# Point defects in crystals that contain germanium: substitution energy, change in volume per atom and distance to the site's neighbours

Calculated values of substitution energy, change in volume per atom and distance to the site's neighbours are reported here for 15 point defects in crystals that contain germanium. All calculations used r2SCAN as implemented in VASP 6.6.1.

```json
[
  {"crystal": "Mg8SiGe3", "crystal structure": "Pm-3m", "defect": "Bi-doped, cell of 24 atoms", "substitution energy (eV)": 0.8, "change in volume (%)": 3.1, "mean distance to neighbours (Å)": 2.94},
  {"crystal": "SiGe7", "crystal structure": "Amm2", "defect": "C-doped, cell of 32 atoms", "substitution energy (eV)": 2.2, "change in volume (%)": -3.8, "mean distance to neighbours (Å)": 2.09},
  {"crystal": "Si6Ge", "crystal structure": "R3m", "defect": "C-doped, cell of 42 atoms", "substitution energy (eV)": 1.1, "change in volume (%)": -3.1, "mean distance to neighbours (Å)": 2.00},
  {"crystal": "YAl2Ge2", "crystal structure": "P-3m1", "defect": "Sb-doped, cell of 30 atoms", "substitution energy (eV)": 0.8, "change in volume (%)": 2.3, "mean distance to neighbours (Å)": 2.72},
  {"crystal": "Si4GeC", "crystal structure": "P3m1", "defect": "P-doped, cell of 24 atoms", "substitution energy (eV)": 1.2, "change in volume (%)": -0.4, "mean distance to neighbours (Å)": 2.05},
  {"crystal": "Si7Ge9", "crystal structure": "P3m1", "defect": "In-doped, cell of 48 atoms", "substitution energy (eV)": 0.9, "change in volume (%)": 0.8, "mean distance to neighbours (Å)": 2.56},
  {"crystal": "Si3Ge", "crystal structure": "Imm2", "defect": "C-doped, cell of 32 atoms", "substitution energy (eV)": 1.8, "change in volume (%)": -4.0, "mean distance to neighbours (Å)": 2.05},
  {"crystal": "MnGeO3", "crystal structure": "R-3", "defect": "B-doped, cell of 40 atoms", "substitution energy (eV)": 0.0, "change in volume (%)": -1.9, "mean distance to neighbours (Å)": 2.13},
  {"crystal": "SiGe", "crystal structure": "wurtzite", "defect": "Sb-doped, cell of 36 atoms", "substitution energy (eV)": 1.2, "change in volume (%)": 1.5, "mean distance to neighbours (Å)": 2.58},
  {"crystal": "HfTiSi3Ge", "crystal structure": "Cm", "defect": "Mg-doped, cell of 24 atoms", "substitution energy (eV)": 2.6, "change in volume (%)": 1.7, "mean distance to neighbours (Å)": 2.75},
  {"crystal": "GeC7", "crystal structure": "P-43m", "defect": "B-doped, cell of 64 atoms", "substitution energy (eV)": -4.4, "change in volume (%)": -2.4, "mean distance to neighbours (Å)": 1.61},
  {"crystal": "Si3Ge4Sn", "crystal structure": "Cm", "defect": "C-doped, cell of 32 atoms", "substitution energy (eV)": 2.0, "change in volume (%)": -4.2, "mean distance to neighbours (Å)": 2.03},
  {"crystal": "GeSn", "crystal structure": "P3m1", "defect": "Pb-doped, cell of 24 atoms", "substitution energy (eV)": 0.5, "change in volume (%)": 2.6, "mean distance to neighbours (Å)": 2.83},
  {"crystal": "Si3Ge2", "crystal structure": "Cm", "defect": "As-doped, cell of 30 atoms", "substitution energy (eV)": 0.6, "change in volume (%)": 0.3, "mean distance to neighbours (Å)": 2.46},
  {"crystal": "CuAgHgGeTe4", "crystal structure": "I-4", "defect": "Sb-doped, cell of 32 atoms", "substitution energy (eV)": 0.6, "change in volume (%)": 1.9, "mean distance to neighbours (Å)": 2.86}
]
```

Of all entries, Bi-doped Mg8SiGe3 shows the largest change in volume per atom (3.1 %) and C-doped Si3Ge4Sn the smallest (−4.2 %). Crystals with a larger distance to the site's neighbours tend to have a larger change in volume per atom as well. C-doped Si3Ge and B-doped GeC7 do not follow this tendency. C-doped Si3Ge has the larger distance to the site's neighbours (2.05 Å against 1.61 Å), but its change in volume per atom is smaller (−4.0 % against −2.4 %). Similar distance to the site's neighbours does not imply similar change in volume per atom: P-doped Si4GeC (2.05 Å, −0.4 %) and C-doped Si3Ge4Sn (2.03 Å, −4.2 %) are an example. The defects are neutral, and their energies refer to atoms exchanged with the pure elements.